Using PET-MAD-S 1.6 in UPET, we obtained the density and elastic constant C13 of 17 crystals of space group P4mm. The table shows them. The results do not establish that all these crystals can be prepared. A number of them are known only in theory.

```
crystal      density (g/cm³)  C13 (GPa)
YHfCu2Si4               6.41      81.18
AlPd2Ir2As             12.39     134.70
BaPd2GeP                7.41      51.52
BaPd2SeC                7.37      41.85
K2Ag2TeSe               4.90      21.39
NbCuPtRu               12.74     127.63
CsY2AsC                 3.79       9.04
NbPtIrRu               15.85     173.99
SrHfCu2Sb4              7.94      46.68
AgAu3PtIr              18.09     122.45
BaSrCu2S2F2             5.29      50.97
Ti2TaAl10W3             7.39      82.65
BaPd2SbP                7.12      43.92
Nb2CuAg                 8.99     102.62
Na2Mg2CS                2.10      22.09
Cu2Hg3Pt3              16.30      93.38
CsTlBrF                 5.00      10.60
```

Density and elastic constant C13 mostly rise together. A higher density usually comes with a higher elastic constant C13. BaPd2SeC and BaSrCu2S2F2 go against this trend. The density of BaPd2SeC is higher (7.37 g/cm³ against 5.29 g/cm³). Yet its elastic constant C13 is lower: 41.85 GPa against 50.97 GPa. Another exception involves SrHfCu2Sb4 and YHfCu2Si4. SrHfCu2Sb4 has the higher density, with 7.94 g/cm³ compared with 6.41 g/cm³ for YHfCu2Si4. Even so, its elastic constant C13 of 46.68 GPa is lower than the 81.18 GPa of YHfCu2Si4.